# Bulk modulus and density for crystals of space group P-6m2

We calculated the bulk modulus and density of 9 crystals of space group P-6m2 at the LDA level with SIESTA. The values are listed in the table below.

```
crystal    bulk modulus (GPa)  density (g/cm³)
Na6BiSb                  21.8            3.459
GaInTeSe                 32.3            5.626
Mg2Bi                    41.1            5.653
WMoTe2Se2                56.8            8.767
HfMoS4                   60.1            6.056
MgZnSe2                  63.0            4.507
LiScS2                   68.0            2.422
Al6SiGe                  80.7            3.434
ZrMoN2                  317.0            8.417
```

The data do not reveal any clear connection between the density and the bulk modulus. WMoTe2Se2 shows the highest density of all entries, 8.767 g/cm³. At the other end of the range lies LiScS2, with 2.422 g/cm³.